Computed density, Poisson's ratio and Young's modulus of crystals of space group Fm-3m

We ran SevenNet-l3i5 calculations in SevenNet on 19 crystals of space group Fm-3m, and the table shows the resulting density, Poisson's ratio and Young's modulus.

| crystal | density (g/cm³) | Poisson's ratio | Young's modulus (GPa) |
|---|---|---|---|
| MnFePt6 | 17.6 | 0.33 | 243 |
| Sr2CdReO6 | 6.6 | 0.43 | 50 |
| Sr2ZrTiO6 | 5.1 | 0.27 | 219 |
| TiRh7 | 11.2 | 0.34 | 236 |
| Ba2VInO6 | 6.4 | 0.28 | 177 |
| FeW3 | 16.5 | 0.39 | 175 |
| Ca3Ga | 2.6 | 0.44 | 10 |
| MnFePd6 | 10.5 | 0.32 | 179 |
| LaAl2BiO6 | 7.5 | 0.26 | 271 |
| BaSrHf2O6 | 7.7 | 0.25 | 244 |
| Ba2TaRuO6 | 7.8 | 0.31 | 193 |
| Y6AlGaC2 | 4.7 | 0.27 | 111 |
| NbMo3 | 9.6 | 0.43 | 95 |
| Ba2TiNbO6 | 6.2 | 0.28 | 206 |
| K2NbSbO6 | 4.9 | 0.24 | 265 |
| Fe3W | 11.6 | 0.37 | 193 |
| Nb3Mo | 8.8 | 0.47 | 39 |
| LaScAl2O6 | 5.3 | 0.27 | 288 |
| Ca2NbAlO6 | 4.2 | 0.28 | 234 |

Crystals with a higher Poisson's ratio mostly have a lower Young's modulus, although the trend is not strict. TiRh7 and Y6AlGaC2 break the pattern: TiRh7 has the higher Poisson's ratio of the two (0.34 versus 0.27), and still its Young's modulus (236 GPa) is higher than that of Y6AlGaC2 (111 GPa). For the 10 crystals that contain oxygen, the Young's modulus averages 215 GPa, whereas the other crystals come to 142 GPa on average. The Young's modulus ranges from 10 GPa for Ca3Ga up to 288 GPa for LaScAl2O6.